Using VASP and AM05, we determined the elastic constant C11, longitudinal speed of sound and band gap of 7 crystals that contain antimony. The table summarizes these results. The mean atomic mass was not a result of the calculations but followed from the chemical formula.

```
crystal     structure  mean atomic mass (u)  C11 (GPa)  longitudinal speed of sound (km/s)  band gap (eV)
KLi2Sb        Heusler                 43.68      56.27                                 3.8            1.4
KAg2Sb        Heusler                 94.15      57.47                                 2.9            0.0
In4Sb3P         P-43m                106.94      66.30                                 3.7            0.0
GaSb      zinc blende                 95.74      78.44                                 4.0            0.0
AlGa2Sb3        I-4m2                 88.62      96.58                                 4.2            0.4
Al3SbAs2        I-4m2                 58.76     118.00                                 5.3            1.1
BSb       zinc blende                 66.28     192.65                                 6.0            0.7
```

The elastic constant C11 ranged from 56.27 GPa for KLi2Sb to 192.65 GPa for BSb. Across the table, the longitudinal speed of sound and the elastic constant C11 mostly increased together. The comparison of KLi2Sb with KAg2Sb ran counter to this: a longitudinal speed of sound of 3.8 km/s against 2.9 km/s came with an elastic constant C11 of 56.27 GPa against 57.47 GPa, so the elastic constant C11 of KLi2Sb was lower.